**Results for crystals that contain platinum: density and mean nearest-neighbour distance**

We calculated the density and mean nearest-neighbour distance of 11 crystals that contain platinum with LDA, using VASP 6.6.1. The results are collected in the table. One column, the mean atomic mass, comes from the formula rather than from the calculations.

| crystal | structure | density (g/cm³) | mean atomic mass (u) | mean nearest-neighbour distance (Å) |
|---|---|---|---|---|
| In7Pt3 | Im-3m | 11.19 | 138.90 | 2.756 |
| CoPtSiGe | Pmn2_1 | 10.82 | 88.68 | 2.331 |
| LiCdAu2Pt4 | Pmmm | 17.51 | 161.70 | 2.723 |
| Co3Ni3Pt2 | P4mm | 13.58 | 92.88 | 2.508 |
| PdPt | P4/mmm | 17.28 | 150.75 | 2.735 |
| Cd2Pt | antifluorite | 11.26 | 139.97 | 2.720 |
| LuCu4Pt | F-43m | 13.09 | 104.04 | 2.541 |
| LiGaInPt | F-43m | 10.41 | 96.64 | 2.716 |
| TiPt3 | Cu3Au type | 17.99 | 158.28 | 2.744 |
| FePt3 | Cu3Au type | 18.91 | 160.27 | 2.710 |
| CaMgPt3O8 | R3m | 8.23 | 59.82 | 2.034 |

If one sorts the crystals by mean nearest-neighbour distance, the mean atomic mass mostly increases along with it: a larger mean nearest-neighbour distance tends to come with a higher mean atomic mass. The tendency does not hold for In7Pt3 and FePt3. With 2.756 Å against 2.710 Å, In7Pt3 has the larger mean nearest-neighbour distance, but with 138.90 u against 160.27 u, its mean atomic mass is lower. Although LiGaInPt and FePt3 agree closely in mean nearest-neighbour distance (2.716 Å, 2.710 Å), they differ clearly in mean atomic mass (96.64 u, 160.27 u).